**Table of minimum optical phonon frequency, bulk modulus and elastic constant C13 for crystals that contain zinc**

Below are minimum optical phonon frequency, bulk modulus and elastic constant C13 of 19 crystals that contain zinc. All values were calculated with PET-OMAD-S using UPET.

```json
[
  {"crystal": "Zn3HgTe4", "structure": "P3m1", "min. optical phonon at Γ (cm⁻¹)": 21.32, "bulk modulus (GPa)": 46, "C13 (GPa)": 27.29},
  {"crystal": "ZnCd3TeSe3", "structure": "P3m1", "min. optical phonon at Γ (cm⁻¹)": 26.44, "bulk modulus (GPa)": 50, "C13 (GPa)": 34.82},
  {"crystal": "K4ZnSbAs", "structure": "R3m", "min. optical phonon at Γ (cm⁻¹)": 25.19, "bulk modulus (GPa)": 14, "C13 (GPa)": 6.73},
  {"crystal": "ZnCdO2", "structure": "P3m1", "min. optical phonon at Γ (cm⁻¹)": 64.08, "bulk modulus (GPa)": 116, "C13 (GPa)": 92.54},
  {"crystal": "ZnBe2Cd3Se5S", "structure": "P3m1", "min. optical phonon at Γ (cm⁻¹)": 24.47, "bulk modulus (GPa)": 60, "C13 (GPa)": 39.58},
  {"crystal": "LiZn2InSe4", "structure": "I-42m", "min. optical phonon at Γ (cm⁻¹)": 64.83, "bulk modulus (GPa)": 46, "C13 (GPa)": 38.27},
  {"crystal": "ScZnInC2", "structure": "P-4m2", "min. optical phonon at Γ (cm⁻¹)": 44.22, "bulk modulus (GPa)": 97, "C13 (GPa)": 36.84},
  {"crystal": "BaZnGaPt", "structure": "R3m", "min. optical phonon at Γ (cm⁻¹)": 56.26, "bulk modulus (GPa)": 56, "C13 (GPa)": 20.84},
  {"crystal": "ZnSiSb2", "structure": "R3m", "min. optical phonon at Γ (cm⁻¹)": 40.89, "bulk modulus (GPa)": 52, "C13 (GPa)": 29.98},
  {"crystal": "Mg3ZnSe4", "structure": "R-3m", "min. optical phonon at Γ (cm⁻¹)": 50.40, "bulk modulus (GPa)": 66, "C13 (GPa)": 40.24},
  {"crystal": "Zn2PbN2", "structure": "P-3m1", "min. optical phonon at Γ (cm⁻¹)": -88.19, "bulk modulus (GPa)": 115, "C13 (GPa)": 86.10},
  {"crystal": "ZnNi", "structure": "P4/mmm", "min. optical phonon at Γ (cm⁻¹)": 219.75, "bulk modulus (GPa)": 161, "C13 (GPa)": 137.93},
  {"crystal": "Zn4Te2SeS", "structure": "R3m", "min. optical phonon at Γ (cm⁻¹)": 36.22, "bulk modulus (GPa)": 56, "C13 (GPa)": 32.28},
  {"crystal": "TiZnCu2S4", "structure": "I-42m", "min. optical phonon at Γ (cm⁻¹)": 68.71, "bulk modulus (GPa)": 86, "C13 (GPa)": 76.23},
  {"crystal": "ZnHgSe2", "structure": "R3m", "min. optical phonon at Γ (cm⁻¹)": 31.33, "bulk modulus (GPa)": 55, "C13 (GPa)": 37.94},
  {"crystal": "SrZnSbF", "structure": "P4/nmm", "min. optical phonon at Γ (cm⁻¹)": 52.96, "bulk modulus (GPa)": 48, "C13 (GPa)": 39.02},
  {"crystal": "Zn2TeS", "structure": "P-4m2", "min. optical phonon at Γ (cm⁻¹)": 68.06, "bulk modulus (GPa)": 60, "C13 (GPa)": 44.80},
  {"crystal": "ZnAgPt2", "structure": "P4/mmm", "min. optical phonon at Γ (cm⁻¹)": 73.47, "bulk modulus (GPa)": 178, "C13 (GPa)": 160.83},
  {"crystal": "Zn3Be2TeS4", "structure": "R3m", "min. optical phonon at Γ (cm⁻¹)": 47.47, "bulk modulus (GPa)": 74, "C13 (GPa)": 41.61}
]
```

As a rule, the entries with higher elastic constants C13 also show higher bulk moduli. LiZn2InSe4 and BaZnGaPt go against this: LiZn2InSe4 has the higher elastic constant C13 (38.27 GPa against 20.84 GPa), yet its bulk modulus is lower, 46 GPa against 56 GPa. Likewise, SrZnSbF has a higher elastic constant C13 than Zn4Te2SeS, with 39.02 GPa against 32.28 GPa, but a lower bulk modulus, with 48 GPa against 56 GPa. Mean bulk modulus: 38 GPa for the 3 entries that contain antimony, 83 GPa for the rest. Where the phonon table shows a negative frequency, read it as imaginary. The structure in that form is not stable.